Calculated elastic constant C11 and volume per atom for crystals of space group P4/mmm that contain chlorine

For 13 crystals of space group P4/mmm that contain chlorine, elastic constant C11 and volume per atom were calculated with PET-OMAD-S in UPET, and the table gives the results.

| crystal | C11 (GPa) | volume per atom (Å³) |
|---|---|---|
| Rb2PtCl4 | 23.3 | 31.64 |
| K2PtCl4 | 29.9 | 28.50 |
| Na5ICl4 | 30.4 | 25.11 |
| Cs2ScTlCl6 | 43.2 | 32.22 |
| KSn2PCl6 | 62.3 | 29.69 |
| LiAgCl2 | 62.8 | 19.05 |
| Cs2AuPCl6 | 74.3 | 26.55 |
| Ca6BiPCl6 | 89.7 | 27.64 |
| Ca6SbPCl6 | 92.4 | 27.21 |
| Mg2CdAsCl3 | 96.9 | 21.86 |
| Ca6AsPCl6 | 102.2 | 25.81 |
| Ag4BN2Cl | 113.2 | 15.41 |
| Au4BN2Cl | 133.3 | 15.36 |

The highest elastic constant C11 is that of Au4BN2Cl, at 133.3 GPa, and the lowest is that of Rb2PtCl4, at 23.3 GPa. As a rule, though not in every case, the crystals with a larger volume per atom have a lower elastic constant C11. An exception is Ca6BiPCl6. Its volume per atom, 27.64 Å³, is larger than that of Na5ICl4, 25.11 Å³, but its elastic constant C11, 89.7 GPa, is higher than the 30.4 GPa of Na5ICl4. Ca6SbPCl6 and LiAgCl2 are also an exception: Ca6SbPCl6 has the larger volume per atom (27.21 Å³ against 19.05 Å³), yet its elastic constant C11 is higher (92.4 GPa against 62.8 GPa). In the series Ca6AsPCl6 102.2 GPa, Ca6SbPCl6 92.4 GPa, Ca6BiPCl6 89.7 GPa, one element moves down its group and the elastic constant C11 falls each time.